Here we list density of states near the Fermi level and defect formation energy for 7 point defects in crystals that contain indium. The calculations used PBEsol and were run in GPAW.

| crystal | crystal structure | defect | DOS within 0.4 eV of the Fermi level (states/eV per atom) | defect formation energy (eV) |
|---|---|---|---|---|
| ZrTiInC | P-6m2 | In vacancy (next to 6 In and 6 Zr), cell of 31 atoms | 0.5 | 2.647 |
| LiHf2InRh4 | R-3m | Rh vacancy (next to 4 Hf, 1 In, 3 Li and 6 Rh), cell of 31 atoms | 0.4 | 2.498 |
| In3Sb2As | P3m1 | In-on-As antisite, cell of 24 atoms | 0.2 | 1.438 |
| InBAsP | P3m1 | As-on-P antisite, cell of 36 atoms | 0.1 | 0.554 |
| InC | rock salt | In interstitial, cell of 33 atoms | 0.5 | 3.560 |
| GaIn2Te2Se | P3m1 | In vacancy (next to 6 Te), cell of 23 atoms | 0.4 | 0.428 |
| In7Au4Sb | Amm2 | Au-on-In antisite (site 3 of 5), cell of 24 atoms | 0.3 | 0.367 |

The In interstitial in InC has the highest defect formation energy in the table, 3.560 eV. The Au-on-In antisite in In7Au4Sb has the lowest defect formation energy, 0.367 eV. In most cases, the defect formation energy is higher where the density of states near the Fermi level is higher. This is a tendency, not a rule. Compare the In vacancy in GaIn2Te2Se and the In-on-As antisite in In3Sb2As. The In vacancy in GaIn2Te2Se has the higher density of states near the Fermi level, 0.4 states/eV per atom against 0.2 states/eV per atom. But its defect formation energy is lower, 0.428 eV against 1.438 eV. The defects listed have no charge. Their energies use the pure elements as the source and sink of atoms.